**Minimum direct gap and elastic constant C13 of crystals that contain iodine**

The table below gives the minimum direct gap and elastic constant C13 of 12 crystals that contain iodine. I calculated all values with rev-vdW-DF2 in VASP.

| crystal | structure | minimum direct gap (eV) | C13 (GPa) |
|---|---|---|---|
| SnPbI4 | R-3m | 1.9 | 8.94 |
| SrIBr | P3m1 | 3.9 | 8.28 |
| Hg2ICl | I4mm | 2.3 | 13.55 |
| PbIBr | P3m1 | 2.3 | 10.04 |
| SI2 | rutile | 1.0 | 4.25 |
| Ag2PbSbI | P3m1 | 0.6 | 26.78 |
| MgI2 | CdI2 type | 3.6 | 6.91 |
| SnIBr | P3m1 | 1.8 | 10.23 |
| SeI2 | rutile | 0.9 | 3.77 |
| BaIBr | P3m1 | 3.8 | 9.32 |
| La2GeI2 | R-3m | 0.4 | 11.81 |
| GeIBr | P3m1 | 2.1 | 9.63 |

Of the crystals in the table, SrIBr has the largest minimum direct gap (3.9 eV) and La2GeI2 the smallest (0.4 eV). In this table, the elastic constant C13 and the minimum direct gap show no clear relation to each other. Crystals that contain bromine, of which there are 5, average 2.8 eV in minimum direct gap, while the others average 1.5 eV. No consistent trend in minimum direct gap appears along GeIBr 2.1 eV, SnIBr 1.8 eV, PbIBr 2.3 eV, even though only one element changes down a group.